For 12 crystals that contain nickel, the transverse speed of sound and formation energy were calculated with PBEsol using VASP 6.6.1, and the results are gathered in the following table. It should be kept in mind that the mean atomic mass is determined by the formula and is not an outcome of the calculations.

```
crystal,transverse speed of sound (km/s),mean atomic mass (u),formation energy (eV/atom)
Fe2NiPt (Pmmm),2.82,91.4,-0.12
InNi2Sb (Heusler),0.97,88.5,0.01
LuNiP (half-Heusler),2.47,88.2,-0.99
NiMo (P4/mmm),3.17,77.3,-0.01
NiAs2 (C2/c),2.73,69.5,-0.16
Ni7Sb (Fm-3m),2.84,66.6,-0.05
In2Ni6C (Fm-3m),2.43,66.0,-0.17
ZrNi4Cu (F-43m),3.24,64.9,-0.38
TiNi3 (Cu3Au type),3.60,56.0,-0.50
Ni6Cu2C (Fm-3m),2.89,54.6,0.00
Al2CoNi (Cmmm),3.53,42.9,-0.64
LiNi3H4 (Pm-3m),3.51,23.4,-0.24
```

Within this set, TiNi3 has the highest transverse speed of sound, at 3.60 km/s, whereas InNi2Sb has the lowest transverse speed of sound, at 0.97 km/s. In most cases, a crystal whose mean atomic mass is higher than that of another has the lower transverse speed of sound of the two, though some pairs depart from this pattern. An exception can be seen in Fe2NiPt compared with In2Ni6C, since Fe2NiPt has a higher mean atomic mass (91.4 u as opposed to 66.0 u) but a higher transverse speed of sound (2.82 km/s as opposed to 2.43 km/s). The comparison of NiMo with Ni7Sb gives a further exception. Here the higher mean atomic mass belongs to NiMo (77.3 u, against 66.6 u for Ni7Sb), while the transverse speed of sound of NiMo, at 3.17 km/s, is higher than the 2.84 km/s found for Ni7Sb. InNi2Sb and LuNiP have nearly the same mean atomic mass, 88.5 u and 88.2 u, yet their values of transverse speed of sound differ clearly, at 0.97 km/s and 2.47 km/s.